For 8 elemental crystals, the bulk modulus and effective electron mass given here come from r2SCAN calculations run in GPAW.

```json
[
  {"crystal": "C", "structure": "P6_3/mmc", "bulk modulus (GPa)": 454.7, "electron mass (mₑ)": 0.37},
  {"crystal": "C", "structure": "Ia-3", "bulk modulus (GPa)": 403.8, "electron mass (mₑ)": 0.41},
  {"crystal": "Te", "structure": "P3_121", "bulk modulus (GPa)": 17.3, "electron mass (mₑ)": 0.10},
  {"crystal": "C", "structure": "I4/mmm", "bulk modulus (GPa)": 420.5, "electron mass (mₑ)": 0.38},
  {"crystal": "Si", "structure": "diamond", "bulk modulus (GPa)": 96.5, "electron mass (mₑ)": 0.27},
  {"crystal": "Si", "structure": "I4/mmm", "bulk modulus (GPa)": 88.2, "electron mass (mₑ)": 0.37},
  {"crystal": "Si", "structure": "P6_3/mmc", "bulk modulus (GPa)": 96.3, "electron mass (mₑ)": 0.27},
  {"crystal": "Te", "structure": "P3_221", "bulk modulus (GPa)": 15.8, "electron mass (mₑ)": 0.09}
]
```

C (P6_3/mmc) has the highest bulk modulus in the table (454.7 GPa), and Te (P3_221) has the lowest bulk modulus (15.8 GPa). In general, the effective electron mass is larger where the bulk modulus is higher. Compare C (P6_3/mmc) with C (Ia-3): the bulk modulus is 454.7 GPa against 403.8 GPa, while the effective electron mass is 0.37 mₑ against 0.41 mₑ, so the effective electron mass of C (P6_3/mmc) is smaller despite its higher bulk modulus. Si (diamond) is also an exception: its bulk modulus of 96.5 GPa is higher than the 88.2 GPa of Si (I4/mmm), yet its effective electron mass of 0.27 mₑ is smaller than that of Si (I4/mmm) (0.37 mₑ).